Maximum atomic spin moments of crystals that contain vanadium

Below you'll find 20 crystals that contain vanadium with their maximum atomic spin moments. These are calculated values. The method was LDA, run in SIESTA. Before these calculations, the structures were relaxed with PBE. The mean atomic mass is simply taken from the composition.

```
crystal             mean atomic mass (u)  max. spin moment of an atom (μB)
Ti3VO8 (Cm)                        26.88                              0.86
VCo2MoSi2 (Fmm2)                   53.49                              0.00
TiVO4 (P2_1/c)                     27.13                              0.88
V2O3 (R-3c)                        29.98                              0.99
VCrO3 (R3c)                        30.19                              2.25
LiVO2 (I4_1/amd)                   22.47                              1.41
Zr2TiVN4 (P4mm)                    42.16                              0.63
VCoCu (I4mm)                       57.81                              0.00
V2CrN3 (Immm)                      32.65                              1.82
VAg3 (Cu3Au type)                  93.64                              2.81
BaVS3 (P6_3/mmc)                   56.89                              0.77
VMoSe4 (Cmmm)                      77.13                              0.28
VNCl (Cmmm)                        33.47                              0.77
NbVSe4 (Cmmm)                      76.62                              1.12
VPd3 (Cu3Au type)                  92.55                              1.43
VCrS2O2 (Cmmm)                     33.18                              2.39
VPt3 (Cu3Au type)                 159.05                              1.46
VO2 (C2/m)                         27.65                              1.12
V4Ni4Si3Sn (P-43m)                 53.46                              1.07
VMnN (I4_1md)                      39.96                              1.43
```

With 93.64 u and 92.55 u, VAg3 and VPd3 are close in mean atomic mass. In maximum atomic spin moment they are not, at 2.81 μB against 1.43 μB. Knowing the mean atomic mass of a crystal here tells you little about its maximum atomic spin moment. Split the table by whether the crystals contain chromium. The 3 that do average 2.15 μB in maximum atomic spin moment, the others 1.00 μB. Whether every crystal here can be made is a separate question. These calculations do not answer it, and some of the crystals exist only on paper.